This table holds calculated bulk modulus, volume per atom and shear modulus for 10 crystals of space group P1 that contain tin. The calculations used PET-OMat-S and were run in UPET 0.3.1.

| crystal | bulk modulus (GPa) | volume per atom (Å³) | shear modulus (GPa) |
|---|---|---|---|
| Cd2GeSnAs4 | 45.78 | 28.3 | 19 |
| ZnCuAgSnSe4 | 50.67 | 25.5 | 19 |
| Si4Ge6SnPb | 57.07 | 24.7 | 37 |
| AuPtGe7Sn | 67.35 | 19.9 | 23 |
| Si6Ge3Sn2C | 75.20 | 21.1 | 43 |
| Si20Ge2SnPb | 76.23 | 21.9 | 50 |
| Si3Ge2SnPb2C4 | 83.57 | 17.7 | 35 |
| La2AuPt3Si3Sn | 110.73 | 20.5 | 31 |
| Mg3Si2Ge2SnN8 | 138.86 | 12.2 | 78 |
| Zn4SiGe2SnN8 | 155.92 | 12.0 | 90 |

In most cases, the crystal with the larger volume per atom has the lower bulk modulus. The tendency does not hold for Si20Ge2SnPb and AuPtGe7Sn. Here Si20Ge2SnPb has the larger volume per atom, 21.9 Å³ against 19.9 Å³, but a higher bulk modulus, 76.23 GPa against 67.35 GPa. Cd2GeSnAs4 has the largest volume per atom in the table, at 28.3 Å³. Zn4SiGe2SnN8 has the smallest, at 12.0 Å³. Splitting the table, the 7 crystals that contain silicon average 18.6 Å³ in volume per atom. The others average 24.6 Å³. Whether every crystal here can be made is not shown by these calculations. Some are known only on paper.